This file covers 14 point defects in crystals that contain sulfur. Their maximum gap near the Fermi level and distance to the site's neighbours are results of calculations with PBEsol in VASP, not measured values.

```
crystal,crystal structure,defect,max. gap near the Fermi level (eV),mean distance to neighbours (Å)
ZnS,P6_3mc,12.5% F,0.489,2.20
SiPbS3,R3c,12.5% Bi,1.459,2.57
GeS,R3m,25% Sb,0.208,2.77
SnSeS,C2,"Ti-doped, cell of 24 atoms",0.202,2.55
Zn5CdS6,R3m,20% Al,1.488,2.32
InAgS2,Fdd2,"Pb-doped, −1% biaxial strain in the (110) plane, cell of 32 atoms",0.553,2.80
MgSc2S4,spinel,"In-doped, cell of 28 atoms",1.490,2.61
Be3CdSeS3,P3m1,"As-doped, cell of 32 atoms",1.075,2.19
Mg2CdSe2S,Cmc2_1,8.33% As,1.323,2.61
Zn2HgS3,P3m1,"P-doped, cell of 36 atoms",0.215,2.39
Cu2WS4,–,"12.5% As, sheet",1.059,2.39
W2MoSe3S3,–,"Br-doped, sheet, cell of 27 atoms",1.315,2.66
Zn3CdTe2S2,Cmm2,12.5% As,0.454,2.44
TiSn4S10,–,"5% Cl, sheet",0.722,2.66
```

Of the crystals listed, In-doped MgSc2S4 has the largest maximum gap near the Fermi level (1.490 eV) and Ti-doped SnSeS the smallest (0.202 eV). Within the present data, the distance to the site's neighbours gives little indication of the maximum gap near the Fermi level. SiPbS3 with 12.5% Bi and Ti-doped SnSeS have nearly the same distance to the site's neighbours (2.57 Å and 2.55 Å) but clearly different values of the maximum gap near the Fermi level (1.459 eV and 0.202 eV).